Elastic constant C11, volume per atom and band gap for a set of crystals of space group P-43m that contain carbon

Using PBEsol in VASP, I worked out the elastic constant C11, volume per atom and band gap for 9 crystals of space group P-43m that contain carbon, and these calculated values make up the table below. The mean atomic mass was not calculated but simply worked out from each formula.

```
crystal  C11 (GPa)  volume per atom (Å³)  band gap (eV)  mean atomic mass (u)
Ge5C3          234                 14.30           0.00                 49.90
Ta3SiC4        290                 13.02           0.00                 77.37
Si7C           181                 17.19           0.00                 26.08
Sn5C3          128                 20.04           0.00                 78.70
Si5C3          277                 12.48           0.00                 22.06
Ge3C5          406                 10.10           1.22                 34.74
SnC7           527                  7.96           1.32                 25.35
SiSn3C4        244                 14.33           1.64                 54.03
Si3SnC4        332                 11.61           1.69                 31.38
```

Looking at the elastic constant C11, the two ends of the range are SnC7 at 527 GPa and Sn5C3 at 128 GPa. Crystals whose elastic constant C11 is higher mostly turn out to have a smaller volume per atom. Ta3SiC4 and Si5C3 are a case where the tendency fails, since Ta3SiC4 has the higher elastic constant C11 (290 GPa compared with 277 GPa) but a volume per atom that is larger (13.02 Å³ compared with 12.48 Å³).